### Computed values of density of states near the Fermi level and maximum atomic spin moment for point defects in crystals that contain oxygen

Calculations with PBEsol in VASP 6.6.1 were carried out for 10 point defects in crystals that contain oxygen, and the resulting density of states near the Fermi level and maximum atomic spin moment are tabulated below.

```
crystal	crystal structure	defect	DOS within 0.4 eV of the Fermi level (states/eV per atom)	max. spin moment of an atom (μB)
Cu3Sn4O12	Im-3	12.5% Ge	0.32	0.17
In2CuO4	spinel	Ge-doped, cell of 28 atoms	0.50	0.52
NaNiO2	C2/m	H interstitial, cell of 37 atoms	0.37	0.77
V2O3	R-3c	12.5% Hf	0.61	1.59
Al2NiO4	spinel	Al vacancy, cell of 27 atoms	0.31	1.80
CrO2	P4_2/mnm	Ga-doped, cell of 24 atoms	0.37	2.02
Mg2Sc6O	Fm-3m	Mn-doped, cell of 36 atoms	1.14	3.21
Ba2NbFeO6	P4/mmm	8.33% Cl	0.24	3.43
KLaTaFeO6	P4mm	O vacancy (site 2 of 4), cell of 29 atoms	0.28	3.62
Ti2MnFeO6	R3	Fe interstitial, cell of 41 atoms	0.39	4.17
```

At one end of the range lies the Fe interstitial in Ti2MnFeO6, whose maximum atomic spin moment of 4.17 μB is the largest in the table. At the other end lies Cu3Sn4O12 with 12.5% Ge, with 0.17 μB. The density of states near the Fermi level and the maximum atomic spin moment appear to vary independently of each other in this set. The 3 crystals that contain iron have a mean maximum atomic spin moment of 3.74 μB, whereas the mean for the others is 1.44 μB.